Films with (11-20) faces compared by band gap and electron affinity

We calculated the band gap and electron affinity for 11 films with (11-20) faces with PBE+D3 in CP2K, and the results are listed below. Keep in mind that the structures were first relaxed with PBE, and only then were the values calculated with another method.

| crystal | crystal structure | film | band gap (eV) | electron affinity (eV) |
|---|---|---|---|---|
| K4ZnP2(11-20) | R-3m | 8.5 Å | 0.24 | 2.541 |
| Al4AsP3(11-20) | R3m | 5.9 Å | 0.34 | 5.278 |
| Al2Ga3As3P2(11-20) | R3m | 6.0 Å | 0.41 | 4.951 |
| CaZn2As2(11-20) | P-3m1 | 6.3 Å | 0.60 | 3.673 |
| Ca2NF(11-20) | R-3m | 3.5 Å | 0.83 | 1.730 |
| AlGaInN3(11-20) | P3m1 | 8.2 Å | 0.88 | 4.357 |
| Li3P(11-20) | P6_3/mmc | 6.3 Å | 0.92 | 3.273 |
| ZnGeO3(11-20) | R3c | 10.2 Å | 1.07 | 5.940 |
| GaAl3N4(11-20) | P3m1 | 6.3 Å | 2.49 | 3.382 |
| CsGeBr3(11-20) | R3m | 4.0 Å | 2.96 | 2.787 |
| Al2O3(11-20) | R-3c | 7.2 Å | 3.14 | 3.882 |

If you compare the electron affinity with the band gap, no clear pattern shows up in this table.